**Films that contain iron: density of states near the Fermi level and maximum atomic spin moment**

8 films that contain iron listed. Their density of states near the Fermi level and maximum atomic spin moment were calculated with LDA, run in GPAW. Before these runs, all structures were relaxed with PBE.

```
crystal,crystal structure,film,DOS within 0.2 eV of the Fermi level (states/eV per atom),max. spin moment of an atom (μB)
FeGe(10-10),P6/mmm,5.7 Å,0.76,2.021
Fe3Ge(111),Cu3Au type,10.5 Å,0.72,2.213
FeCoPd(0001),–,"12 Å, Pd at the surface",0.92,2.604
FeRu(110),–,"8 Å, Ru at the surface",1.39,2.385
FeCu3(110),P4/mmm,5.4 Å,0.76,2.758
FeCoN(100),Pmn2_1,4.2 Å,1.25,2.121
KFeSe2(001),C2/c,10.4 Å,0.73,2.328
Fe3Si2Ge(10-10),–,"7 Å, Ge at the surface",1.09,1.037
```

Largest value of maximum atomic spin moment is for FeCu3(110) (2.758 μB). Smallest is for Fe3Si2Ge(10-10) (1.037 μB). In this table, maximum atomic spin moment does not track density of states near the Fermi level in any visible way.